**Crystals of space group P3m1 that contain phosphorus: band gaps**

The table lists the band gaps of 11 crystals of space group P3m1 that contain phosphorus, calculated with LDA in Elk. All calculations used structures previously relaxed with PBEsol. The mean atomic mass is not a calculated result. It follows directly from the chemical formula.

| crystal | band gap (eV) | mean atomic mass (u) |
|---|---|---|
| In2SbP | 0.00 | 95.59 |
| AlTlAsP | 0.00 | 84.31 |
| In2AsP | 0.00 | 83.88 |
| Ga2SbP | 0.00 | 73.05 |
| Ga3As2P | 0.63 | 65.00 |
| AlGaSbP | 0.00 | 62.36 |
| Ga2AsP | 0.75 | 61.34 |
| Al3As2P | 1.29 | 43.63 |
| Al2AsP | 1.59 | 39.96 |
| GaBP2 | 0.24 | 35.62 |
| B2PN | 0.16 | 16.65 |

The band gap decreases at each step of the series Al2AsP 1.59 eV, Ga2AsP 0.75 eV, In2AsP 0.00 eV, in which only one element changes, moving down a group of the periodic table. Sorted by band gap, the crystals fall roughly into the reverse order by mean atomic mass. A larger band gap usually comes with a lower mean atomic mass. The tendency does not hold for Ga2AsP and B2PN. The band gap of Ga2AsP, 0.75 eV, is larger than that of B2PN, 0.16 eV, but its mean atomic mass, 61.34 u, is higher than the 16.65 u of B2PN. The 6 crystals that contain arsenic have a mean band gap of 0.71 eV. For the others the mean is 0.08 eV.